# Calculation record: maximum atomic spin moment, defect formation energy and gap between filled and empty levels of point defects in crystals that contain nitrogen

The following table holds the maximum atomic spin moment, defect formation energy and gap between filled and empty levels of 9 point defects in crystals that contain nitrogen. The values come from calculations in GPAW with PBE.

| crystal | crystal structure | defect | max. spin moment of an atom (μB) | defect formation energy (eV) | gap between filled and empty levels (eV) |
|---|---|---|---|---|---|
| ScAl3N4 | Pmm2 | N vacancy (next to 3 Al and 1 Sc), cell of 31 atoms | 0.15 | 4.471 | 0.000 |
| Si3N4 | P6_3/m | N vacancy (site 2 of 2), cell of 27 atoms | 0.11 | 3.330 | 0.000 |
| YN | zinc blende | N interstitial, cell of 33 atoms | 0.13 | 4.759 | 0.000 |
| SiGeSnN4 | Pm | Sn vacancy (site 1 of 2), cell of 27 atoms | 0.29 | 7.536 | 0.000 |
| Si4GeSnN8 | Pm | N vacancy (site 1 of 8), cell of 27 atoms | 0.11 | 1.835 | 0.000 |
| ScAl2In3N6 | P3m1 | N vacancy (next to 1 In and 3 Sc), cell of 35 atoms | 0.09 | 2.887 | 0.025 |
| Ge3N4 | I-43d | N interstitial, cell of 29 atoms | 0.17 | 3.965 | 0.172 |
| AlN | wurtzite | N vacancy, cell of 47 atoms | 0.11 | 3.111 | 0.245 |
| Na3BN2 | P2_1/c | B interstitial, cell of 25 atoms | 0.08 | 2.592 | 0.417 |

In the table, the maximum atomic spin moment of the Sn vacancy in SiGeSnN4 (0.29 μB) is the largest, and that of the B interstitial in Na3BN2 (0.08 μB) the smallest. Across the table, the defect formation energy mostly increases with the maximum atomic spin moment.

The tendency does not hold for the N vacancy in Si4GeSnN8 compared with the N vacancy in ScAl2In3N6. Although the maximum atomic spin moment of the N vacancy in Si4GeSnN8 is larger, at 0.11 μB against 0.09 μB, its defect formation energy of 1.835 eV is lower than the 2.887 eV of the N vacancy in ScAl2In3N6. A further exception concerns the N interstitial in Ge3N4 and the N interstitial in YN: the N interstitial in Ge3N4 has the larger maximum atomic spin moment (0.17 μB against 0.13 μB), yet its defect formation energy is lower (3.965 eV against 4.759 eV). The mean maximum atomic spin moment is 0.19 μB among the 3 crystals that contain germanium and 0.11 μB among the others.

Defect energies are given for neutral defects, with atoms exchanged with the pure elements.